## Table of outward shift of the neighbours and defect formation energy for point defects in crystals that contain nitrogen

Listed below are the calculated outward shift of the neighbours and defect formation energy of 8 point defects in crystals that contain nitrogen. The calculations were done with SevenNet-l3i5+D3(BJ) in SevenNet.

| crystal | crystal structure | defect | mean outward shift of neighbours (Å) | defect formation energy (eV) |
|---|---|---|---|---|
| Ga3AlN4 | P3m1 | Al vacancy, cell of 31 atoms | 0.2 | 9.2 |
| Sc3Al2GaN6 | R3 | N vacancy (site 2 of 4), cell of 23 atoms | 0.0 | 4.4 |
| Hf3Si3N8 | R3 | N vacancy (next to 2 Si), cell of 27 atoms | -0.1 | 4.4 |
| ZrTiN2O | Cc | Ti-on-Zr antisite, cell of 30 atoms | -0.1 | 0.7 |
| AlGaIn2N4 | P3m1 | Al-on-Ga antisite, cell of 32 atoms | -0.1 | -1.6 |
| Si3N4 | P6_3/m | Si vacancy, cell of 41 atoms | 0.1 | 8.6 |
| Al2InN3 | Cm | In vacancy (site 2 of 2), cell of 35 atoms | 0.1 | 6.4 |
| Ge3N4 | I-43d | Ge vacancy, cell of 27 atoms | 0.0 | 8.3 |

- The defect formation energy is highest for the Al vacancy in Ga3AlN4 (9.2 eV) and lowest for the Al-on-Ga antisite in AlGaIn2N4 (-1.6 eV).
- In most cases, a higher defect formation energy goes together with a larger outward shift of the neighbours.
- A comparison of the Ge vacancy in Ge3N4 with the In vacancy in Al2InN3 runs against this tendency: the Ge vacancy in Ge3N4 has a higher defect formation energy (8.3 eV against 6.4 eV), and yet its outward shift of the neighbours, 0.0 Å, is smaller than the 0.1 Å of the In vacancy in Al2InN3.

We consider neutral defects only, and their energies are for atoms exchanged with the pure elements.